## Point defects in crystals that contain silicon: maximum shift of a host atom, gap between filled and empty levels and defect formation energy

None of the values in this table are measured. The maximum shift of a host atom, gap between filled and empty levels and defect formation energy of these 6 point defects in crystals that contain silicon come from PBEsol calculations carried out in Quantum ESPRESSO 7.5.

```
crystal,crystal structure,defect,max. shift of a host atom (Å),gap between filled and empty levels (eV),defect formation energy (eV)
Si3Ge3N8,P-6,"Ge-on-Si antisite, cell of 28 atoms",0.1,3.16,2.52
Si9Ge3N16,P1,"Ge-on-Si antisite (site 4 of 9), cell of 28 atoms",0.1,3.78,2.53
RuSi,P2_13,"Ru vacancy, cell of 31 atoms",0.2,0.00,0.25
Si5GeN8,Pm,"Li interstitial, cell of 29 atoms",0.2,0.00,1.73
Sc2Si2O7,C2/m,"O vacancy (site 3 of 3), cell of 32 atoms",0.2,2.45,5.96
Si,R-3,"Si vacancy (site 1 of 2), cell of 31 atoms",1.1,0.00,2.51
```

The mean gap between filled and empty levels is 2.31 eV for the 3 crystals that contain germanium and 0.82 eV for all the others. Here gap between filled and empty levels and maximum shift of a host atom tend to go in opposite directions: where the gap between filled and empty levels is larger, the maximum shift of a host atom is mostly smaller.